Point defects in crystals that contain copper: change in volume per atom, substitution energy and distance to the site's neighbours

Calculated data: change in volume per atom, substitution energy and distance to the site's neighbours of 6 point defects in crystals that contain copper. Method: BEEF-vdW. Program: VASP.

| crystal | crystal structure | defect | change in volume (%) | substitution energy (eV) | mean distance to neighbours (Å) |
|---|---|---|---|---|---|
| TiAlCu2 | Heusler | Cd-doped, cell of 32 atoms | 1.30 | 0.999 | 2.7075 |
| Cu3SbS4 | I-42m | Bi-doped, cell of 32 atoms | 1.14 | 0.164 | 2.6404 |
| ZnCu2GeS4 | I-42m | Si-doped, cell of 40 atoms | −0.82 | −0.788 | 2.1704 |
| V3Cu2 | I4/mmm | Pd-doped, cell of 25 atoms | 1.04 | −0.637 | 2.7724 |
| CuPt7 | Fm-3m | Au-doped, cell of 32 atoms | 0.56 | 0.493 | 2.8238 |
| Cu2ZnSnS4 | I-4 | Bi-doped, cell of 40 atoms | 4.94 | 2.345 | 2.7270 |

Change in volume per atom and substitution energy tend to rise together. Where the change in volume per atom is larger, the substitution energy is mostly higher. Compare Bi-doped Cu3SbS4 with Au-doped CuPt7. Bi-doped Cu3SbS4 has the larger change in volume per atom (1.14 % against 0.56 %), but its substitution energy is lower (0.164 eV against 0.493 eV). The highest substitution energy is that of Bi-doped Cu2ZnSnS4, at 2.345 eV. The lowest substitution energy is that of Si-doped ZnCu2GeS4, at −0.788 eV.